Calculations with PBE, performed in Quantum ESPRESSO, provide the formation energy and density of states near the Fermi level of the 12 crystals of three elements shown below.

```
crystal,structure,formation energy (eV/atom),DOS within 0.2 eV of the Fermi level (states/eV per atom)
ZrMoS8,P422,-0.5529,0.320
Al2CoCu,P4/mmm,-0.3905,0.392
CaPbP,P-6m2,-0.3260,0.398
HfTiN2,P4/mmm,-1.6990,0.417
ZrTiN2,P-3m1,-1.4146,0.434
CrFeB2,I4_1md,-0.4239,0.542
TiMoC,I-4m2,-0.4416,0.594
CaNi2Ge2,I4/mmm,-0.5372,0.635
PdMoGe,P4/nmm,-0.0999,0.663
Co2NiW3,P-3m1,0.0998,0.948
TiTa2W3,P2/m,-0.0393,0.995
Co2NiIr,Pmm2,0.0109,1.017
```

Of the crystals listed, Co2NiIr has the highest density of states near the Fermi level, at 1.017 states/eV per atom, and ZrMoS8 has the lowest, at 0.320 states/eV per atom. Across the table, the density of states near the Fermi level is usually higher where the formation energy is higher. The tendency does not hold for CaPbP and CaNi2Ge2: CaPbP has the higher formation energy of the two, -0.3260 eV/atom against -0.5372 eV/atom, but its density of states near the Fermi level, 0.398 states/eV per atom, is lower than that of CaNi2Ge2, 0.635 states/eV per atom. In the case of Al2CoCu and ZrTiN2, too, the expected relation does not hold. The formation energy of Al2CoCu is higher (-0.3905 eV/atom versus -1.4146 eV/atom for ZrTiN2), but the density of states near the Fermi level of Al2CoCu is lower (0.392 states/eV per atom versus 0.434 states/eV per atom). The 3 crystals that contain nickel have a mean density of states near the Fermi level of 0.867 states/eV per atom, compared with 0.528 states/eV per atom for the rest.